### Net spin moment per atom and work function for films with (111) faces that contain iron

15 films with (111) faces that contain iron, net spin moment per atom and work function. All values calculated with PBE in GPAW 26.7.0.

```
crystal         crystal structure                     film  net moment per atom (μB)  work function (eV)
FeNi2(111)                      –  12 Å, Fe at the surface                     1.295               5.067
Fe2Au7(111)                     –   9 Å, Fe at the surface                     0.754               4.995
FeNi3(111)             Cu3Au type                    4.1 Å                     1.196               4.987
FeSi2(111)               fluorite                   15.6 Å                     0.000               4.931
AlFeCu6(111)                    –   8 Å, Fe at the surface                     0.395               4.787
GaFe3(111)             Cu3Au type                    4.2 Å                     1.867               4.766
Fe3Ni(111)             Cu3Au type                    4.1 Å                     2.238               4.725
Fe3Ge(111)             Cu3Au type                    8.4 Å                     1.682               4.621
Mn3Fe3Pt2(111)                  –   9 Å, Mn at the surface                     2.504               4.603
FeW3(111)                       –   7 Å, Fe at the surface                     0.553               4.399
Fe2Au(111)                      –   7 Å, Fe at the surface                     2.031               4.397
Fe2Ag(111)                      –   7 Å, Fe at the surface                     2.110               4.331
Fe4Ag(111)                      –   8 Å, Ag at the surface                     2.019               4.170
Fe(111)                       bcc                    6.6 Å                     2.548               3.940
MnFe4(111)                      –   8 Å, Mn at the surface                     2.766               3.686
```

Crystals with a larger net spin moment per atom mostly have a smaller work function. FeNi2(111) and AlFeCu6(111) depart from this. The net spin moment per atom of FeNi2(111) is larger (1.295 μB against 0.395 μB), but its work function is larger (5.067 eV against 4.787 eV). The same departure occurs for GaFe3(111) relative to FeW3(111): with net spin moment per atom at 1.867 μB against 0.553 μB, the work function of GaFe3(111) is larger, at 4.766 eV against 4.399 eV. Of the crystals listed, 3 contain nickel. Their mean work function is 4.926 eV, against 4.469 eV for the others.